### Crystals of two elements: volume per atom, density of states near the Fermi level and maximum zone-centre phonon frequency without LO shift

In the following table I have gathered the volume per atom, density of states near the Fermi level and maximum zone-centre phonon frequency without LO shift of 8 crystals of two elements, which were obtained from LDA calculations carried out in Quantum ESPRESSO.

```
crystal               volume per atom (Å³)  DOS within 0.2 eV of the Fermi level (states/eV per atom)  max. phonon at Γ, no LO shift (cm⁻¹)
YAg2 (cubic Laves)                   19.79                                                       0.86                                234.07
CuO (rock salt)                       8.78                                                       0.68                                396.63
VN (rock salt)                        8.26                                                       0.79                                413.46
Al2Ru (antifluorite)                 15.99                                                       0.40                                330.82
Al2Cu (antifluorite)                 15.17                                                       0.27                                294.39
SrPd5 (P6/mmm)                       17.57                                                       0.86                                271.33
ScAu (CsCl type)                     18.27                                                       0.78                                157.29
Li2Au (I4/mcm)                       16.67                                                       0.30                                380.42
```

At 413.46 cm⁻¹, the maximum zone-centre phonon frequency without LO shift of VN is the highest in the table, whereas ScAu has the lowest maximum zone-centre phonon frequency without LO shift, with 157.29 cm⁻¹. There is a tendency in the table for a higher maximum zone-centre phonon frequency without LO shift to go together with a smaller volume per atom, even if not every crystal fits it. Li2Au does not follow this trend, however: its maximum zone-centre phonon frequency without LO shift is higher than that of Al2Cu (380.42 cm⁻¹ against 294.39 cm⁻¹), yet its volume per atom, 16.67 Å³, is larger than the 15.17 Å³ of Al2Cu.